### Films with (001) faces: surface energy and mean nearest-neighbour distance

Listed below are the surface energy and mean nearest-neighbour distance of 7 films with (001) faces. All values were obtained from MEAM calculations in LAMMPS.

```
crystal     crystal structure    film  surface energy (J/m²)  mean nearest-neighbour distance (Å)
W(001)                    bcc   9.5 Å                  3.871                               2.7178
Mo(001)                   bcc  11.0 Å                  2.944                               2.7242
Ir(001)                   fcc   9.6 Å                  2.907                               2.7153
Fe(001)                   bcc  21.2 Å                  2.506                               2.4767
Ti(001)                   fcc   4.1 Å                  2.378                               2.6709
Ni2Pt(001)               P2/m   6.3 Å                  1.596                               2.5065
CoCu2(001)             I4/mmm  22.5 Å                  1.394                               2.5225
```

With 3.871 J/m², the surface energy of W(001) is the highest in the set. With 1.394 J/m², that of CoCu2(001) is the lowest. With some exceptions, the crystals with a larger mean nearest-neighbour distance are also those with a higher surface energy. Compared with Fe(001), CoCu2(001) has a larger mean nearest-neighbour distance (2.5225 Å against 2.4767 Å) and nevertheless a lower surface energy (1.394 J/m² against 2.506 J/m²).